The following table collects band gaps for 6 crystals that contain beryllium. These are calculated values, obtained with r2SCAN+rVV10 using VASP. The crystal structures were relaxed beforehand with r2SCAN+D3(BJ), a different method from the one used for these values. The mean atomic mass follows from the formula alone, so it is not among the calculated results.

| crystal | structure | band gap (eV) | mean atomic mass (u) |
|---|---|---|---|
| Be4I5Br3 | P1 | 4.69 | 75.9 |
| BeBr2 | Ibam | 5.87 | 56.3 |
| Be2Br3Cl | Cm | 6.06 | 48.9 |
| BeBrCl | Ima2 | 6.33 | 41.5 |
| Be2BrCl3 | Cm | 6.58 | 34.0 |
| BeCl2 | Ibam | 7.00 | 26.6 |

Among the crystals in the table, BeCl2 has the largest band gap (7.00 eV), and Be4I5Br3 has the smallest band gap (4.69 eV). The ranking by band gap is the precise reverse of the ranking by mean atomic mass.